This table holds 8 point defects in crystals that contain zinc. Each row gives the change in volume per atom and distance to the site's neighbours, calculated with PET-OMat-S+D3(BJ) in UPET 0.3.1.

<table>
<tr><th>crystal</th><th>crystal structure</th><th>defect</th><th>change in volume (%)</th><th>mean distance to neighbours (Å)</th></tr>
<tr><td>ZnIn2GeO6</td><td>R-3</td><td>Si-doped, cell of 40 atoms</td><td>−1.7</td><td>1.8229</td></tr>
<tr><td>ScZnInO4</td><td>R3m</td><td>Ga-doped, cell of 28 atoms</td><td>0.4</td><td>1.9200</td></tr>
<tr><td>MgZn3CdSe5</td><td>R3m</td><td>6.67% N</td><td>−3.8</td><td>1.9852</td></tr>
<tr><td>MgZnGeO4</td><td>Imma</td><td>Cu-doped, cell of 28 atoms</td><td>−0.3</td><td>2.0890</td></tr>
<tr><td>ZnCdW2O8</td><td>P2</td><td>6.25% F</td><td>1.1</td><td>2.2942</td></tr>
<tr><td>ZnCdSi2P4</td><td>I-4</td><td>Hg-doped, cell of 40 atoms</td><td>1.1</td><td>2.5351</td></tr>
<tr><td>Cu2ZnSnSe4</td><td>I-42m</td><td>Te-doped, cell of 40 atoms</td><td>1.1</td><td>2.6100</td></tr>
<tr><td>Zn3TeSeS</td><td>P3m1</td><td>I-doped, cell of 24 atoms</td><td>3.1</td><td>2.7977</td></tr>
</table>

As a rule, a larger distance to the site's neighbours comes with a larger change in volume per atom. The rule is a tendency, not a law. An exception is MgZn3CdSe5 with 6.67% N against Si-doped ZnIn2GeO6. Its distance to the site's neighbours is larger (1.9852 Å against 1.8229 Å), yet its change in volume per atom is smaller (−3.8 % against −1.7 %). At the top of the change in volume per atom scale stands I-doped Zn3TeSeS, with 3.1 %. At the bottom stands MgZn3CdSe5 with 6.67% N, with −3.8 %.